Calculations with HSE06 in VASP gave the minimum direct gaps of 13 crystals that contain yttrium shown in the table. Structure relaxation was carried out with r2SCAN prior to the calculations reported here. Mean atomic masses are obtained from the formulas and are independent of the calculations.

```json
[
  {"crystal": "Y2Se3", "structure": "R-3c", "minimum direct gap (eV)": 3.14, "mean atomic mass (u)": 82.9},
  {"crystal": "YSc2Al2N5", "structure": "R3m", "minimum direct gap (eV)": 2.18, "mean atomic mass (u)": 30.3},
  {"crystal": "Y4P2Te3", "structure": "P-43m", "minimum direct gap (eV)": 0.71, "mean atomic mass (u)": 88.9},
  {"crystal": "YSc4GaN6", "structure": "Cm", "minimum direct gap (eV)": 1.48, "mean atomic mass (u)": 35.2},
  {"crystal": "YAlIn2N4", "structure": "I-4", "minimum direct gap (eV)": 2.63, "mean atomic mass (u)": 50.2},
  {"crystal": "YN", "structure": "rock salt", "minimum direct gap (eV)": 1.59, "mean atomic mass (u)": 51.5},
  {"crystal": "YAlO3", "structure": "R3m", "minimum direct gap (eV)": 5.28, "mean atomic mass (u)": 32.8},
  {"crystal": "Y2Si2Se7", "structure": "C2/m", "minimum direct gap (eV)": 1.88, "mean atomic mass (u)": 71.5},
  {"crystal": "LuYTa2O8", "structure": "P2", "minimum direct gap (eV)": 6.05, "mean atomic mass (u)": 62.8},
  {"crystal": "YSc3In4N8", "structure": "P3m1", "minimum direct gap (eV)": 1.95, "mean atomic mass (u)": 49.7},
  {"crystal": "YSc4InN6", "structure": "C2/m", "minimum direct gap (eV)": 2.54, "mean atomic mass (u)": 39.0},
  {"crystal": "Y3Ta2Al3O14", "structure": "C2", "minimum direct gap (eV)": 5.13, "mean atomic mass (u)": 42.4},
  {"crystal": "BaYSe2F", "structure": "P4/mmm", "minimum direct gap (eV)": 2.70, "mean atomic mass (u)": 80.6}
]
```

No clear dependence of minimum direct gap on mean atomic mass is apparent in these data. Minimum direct gap: maximum 6.05 eV for LuYTa2O8, minimum 0.71 eV for Y4P2Te3. For the 3 entries that contain oxygen, the mean minimum direct gap is 5.49 eV. It is 2.08 eV for all other entries.